This table gives the volume per atom, density and formation energy of 16 crystals that contain niobium. The figures were calculated, using BLYP within SIESTA 5.4.2.

```
crystal             volume per atom (Å³)  density (g/cm³)  formation energy (eV/atom)
Nb3Ga (Pm-3n)                      18.17             7.96                     -0.1025
Nb2O5 (Pbam)                       18.11             3.48                     -2.8351
TaNb3O10 (Pm)                      18.07             4.07                     -2.8866
NbW (Cmmm)                         17.61            13.05                     -0.0550
NbMo (Cmmm)                        17.52             8.95                     -0.0846
Ti3TaNbRu5 (Pm)                    15.80             9.70                     -0.5967
Ba2NbSnO6 (P4/mmm)                 15.72             6.15                     -2.7405
HfNb2Pb3O9 (Cmmm)                  14.43             8.67                     -2.3282
NaLiTaNbO6 (C2)                    13.82             4.80                     -2.7728
Ca2ScNbO6 (P4/mmm)                 13.52             3.86                     -3.2431
Li2TaNbO6 (C2)                     13.12             4.86                     -2.7999
Nb2O5 (C2/c)                       12.89             4.89                     -2.9308
Na2TaNbO6 (R3)                     12.62             5.47                     -2.8035
TaNb4VN6 (P-6)                     11.69             8.14                     -1.2750
Ta4NbVN6 (P3)                      11.64            11.31                     -1.3005
NbVO4 (Cmmm)                       11.53             4.99                     -2.6784
```

As a general trend, a crystal with a higher formation energy tends to have a higher density too. One case running against this is Nb3Ga, whose formation energy (-0.1025 eV/atom) exceeds that of Ta4NbVN6 (-1.3005 eV/atom) while its density (7.96 g/cm³) is lower than that of Ta4NbVN6 (11.31 g/cm³). The highest formation energy in the table belongs to NbW, at -0.0550 eV/atom, and the lowest to Ca2ScNbO6, at -3.2431 eV/atom.